The formation energy and lattice parameter a given below for 10 crystals of space group P-62m that contain silicon were obtained from MACE-MPA-0 calculations performed with MACE 0.3.16.

| crystal | formation energy (eV/atom) | a (Å) |
|---|---|---|
| TiIrSi | -0.953 | 6.39 |
| ZrReSi | -0.758 | 6.96 |
| NbPdSi | -0.649 | 6.44 |
| Pd6Si2Ge | -0.618 | 6.56 |
| Ni2Si | -0.552 | 6.47 |
| NbCrSi | -0.515 | 6.59 |
| Pt6Si2Ge | -0.510 | 6.54 |
| Ni6Si2Ge | -0.456 | 6.55 |
| MnPdSi | -0.448 | 6.53 |
| Co2Si | -0.350 | 5.83 |

ZrReSi shows the largest lattice parameter a of all entries, 6.96 Å. At the other end of the range lies Co2Si, with 5.83 Å. Within this set, the lattice parameter a shows no systematic dependence on the formation energy. Replacing one element by the one below it in the same group does not shift the lattice parameter a in a single direction: Ni6Si2Ge 6.55 Å, Pd6Si2Ge 6.56 Å, Pt6Si2Ge 6.54 Å.